For 9 crystals that contain bromine, the mean nearest-neighbour distance and shear modulus were calculated with PET-OMat-S+D3(BJ) using UPET, and the results are given below.

```
crystal,structure,mean nearest-neighbour distance (Å),shear modulus (GPa)
Be4IBr6Cl,Pm,2.1675,6.3
CdHgBr2Cl2,P2_1/m,2.7051,6.4
Rb2SnBr6,Fm-3m,2.8918,6.7
GaAuBr4,C2/m,2.3837,7.3
Mg4Pb2I11Br,Pm,2.9893,8.5
RbIn2AgBr8,P-1,2.7269,8.7
CaMgBr2Cl2,Cm,2.6148,9.7
Cs2Ca2BrCl5,I4/mmm,2.9365,13.8
Ti4BrN4Cl3,Fmm2,2.1611,35.8
```

The shear modulus ranges from 6.3 GPa for Be4IBr6Cl to 35.8 GPa for Ti4BrN4Cl3. Across the table, knowing the mean nearest-neighbour distance of a crystal says little about its shear modulus. With 2.1675 Å and 2.1611 Å, the mean nearest-neighbour distance of Be4IBr6Cl and Ti4BrN4Cl3 is almost equal. Their shear modulus differs clearly, 6.3 GPa for Be4IBr6Cl and 35.8 GPa for Ti4BrN4Cl3.

It is not clear from calculations of this kind whether all of these crystals can be made. Some are known only on paper.